## Table of band gaps: crystals of four elements

For 14 crystals of four elements, the band gaps below were computed with HSE06@PBE using GPAW. The crystal structures were relaxed beforehand with PBEsol. The mean atomic mass follows directly from the formula.

```
crystal              band gap (eV)  mean atomic mass (u)
SiPbB2O6 (R-3)                5.90                 35.29
ZrGePb2N4 (Cm)                2.52                 79.29
Zn3Cd2HgSe6 (P3m1)            1.06                 91.28
Cs2In2Br3Cl3 (Fmm2)           1.39                 84.15
HfSiGe4N8 (C2/m)              2.24                 43.51
Lu2AlGaO6 (C2/m)              5.49                 54.26
Si2SnCO8 (Imm2)               4.23                 26.24
Sb2As2Te5Se (Cm)              0.30                111.03
SnPbB2O6 (R-3)                4.75                 44.35
CdSiCS (P3m1)                 1.54                 46.14
Al4GaAsP4 (I-4)               2.25                 37.65
Cs2SnPbI6 (P4/mmm)            1.02                135.31
CaLi2Nb2O7 (Cmcm)             3.94                 29.31
Al2Ga4SbP5 (Cm)               1.27                 50.79
```

The band gap mostly falls as the mean atomic mass rises: a higher mean atomic mass tends to come with a smaller band gap. Compare Lu2AlGaO6 and Al4GaAsP4: the mean atomic mass is 54.26 u against 37.65 u, so higher for Lu2AlGaO6, but the band gap of Lu2AlGaO6, 5.49 eV, is larger than the 2.25 eV of Al4GaAsP4. The largest band gap belongs to SiPbB2O6 (5.90 eV), the smallest to Sb2As2Te5Se (0.30 eV).